Listed below are 10 crystals with the fluorite structure with their lattice parameter a, band gap, net spin moment per atom and density, all calculated in VASP with PBEsol.

```json
[
  {"crystal": "EuF2", "a (Å)": 5.7500, "band gap (eV)": 0.00, "net moment per atom (μB)": 2.3, "density (g/cm³)": 6.635},
  {"crystal": "CoRh2", "a (Å)": 5.5770, "band gap (eV)": 0.00, "net moment per atom (μB)": 1.0, "density (g/cm³)": 10.137},
  {"crystal": "CrO2", "a (Å)": 4.6541, "band gap (eV)": 0.59, "net moment per atom (μB)": 0.7, "density (g/cm³)": 5.534},
  {"crystal": "TiBr2", "a (Å)": 6.5179, "band gap (eV)": 0.74, "net moment per atom (μB)": 0.7, "density (g/cm³)": 4.981},
  {"crystal": "TiF2", "a (Å)": 5.0976, "band gap (eV)": 0.20, "net moment per atom (μB)": 0.7, "density (g/cm³)": 4.306},
  {"crystal": "TiCl2", "a (Å)": 6.1205, "band gap (eV)": 0.84, "net moment per atom (μB)": 0.7, "density (g/cm³)": 3.441},
  {"crystal": "MoO2", "a (Å)": 4.9001, "band gap (eV)": 0.21, "net moment per atom (μB)": 0.7, "density (g/cm³)": 7.223},
  {"crystal": "CoCu2", "a (Å)": 5.4208, "band gap (eV)": 0.00, "net moment per atom (μB)": 0.5, "density (g/cm³)": 7.757},
  {"crystal": "CoRu2", "a (Å)": 5.5249, "band gap (eV)": 0.00, "net moment per atom (μB)": 0.5, "density (g/cm³)": 10.282},
  {"crystal": "VO2", "a (Å)": 4.6969, "band gap (eV)": 0.00, "net moment per atom (μB)": 0.3, "density (g/cm³)": 5.317}
]
```

A higher density mostly goes with a smaller band gap. Compared with VO2, MoO2 has the higher density (7.223 g/cm³ against 5.317 g/cm³) and still the larger band gap (0.21 eV against 0.00 eV). A further exception: CrO2 has a higher density than TiF2 (5.534 g/cm³ against 4.306 g/cm³), while the band gap of CrO2 (0.59 eV) is larger than that of TiF2 (0.20 eV).

Measured band gaps are usually larger than those calculated with PBEsol.